**Point defects in crystals that contain potassium compared by maximum gap near the Fermi level and maximum atomic spin moment**

The table lists maximum gap near the Fermi level and maximum atomic spin moment for 7 point defects in crystals that contain potassium. All values were calculated with LDA in CP2K. These calculations start from structures relaxed with PBEsol.

| crystal | crystal structure | defect | max. gap near the Fermi level (eV) | max. spin moment of an atom (μB) |
|---|---|---|---|---|
| KNaTiO3 | C2/c | K vacancy, cell of 35 atoms | 3.586 | 0.092 |
| K2Se | I4/mmm | Se-on-K antisite, +1.5% biaxial strain in the (001) plane, cell of 24 atoms | 1.254 | 0.445 |
| K5CuSb2 | R-3m | Ge-doped, +1.2% biaxial strain in the (0001) plane, cell of 32 atoms | 0.309 | 0.488 |
| KMgF3 | cubic perovskite | Hg-doped, cell of 35 atoms | 4.606 | 0.778 |
| K4SnTe4 | P-43m | 25% As | 0.398 | 0.781 |
| K2NaCl3 | P-3m1 | Se-doped, cell of 24 atoms | 3.255 | 0.903 |
| K2V2MnO7 | P-42_1m | Ti-doped, cell of 24 atoms | 0.476 | 4.383 |

Knowing the maximum gap near the Fermi level of a crystal here says little about its maximum atomic spin moment. For maximum atomic spin moment, Ti-doped K2V2MnO7 leads with 4.383 μB. The K vacancy in KNaTiO3 comes last with 0.092 μB.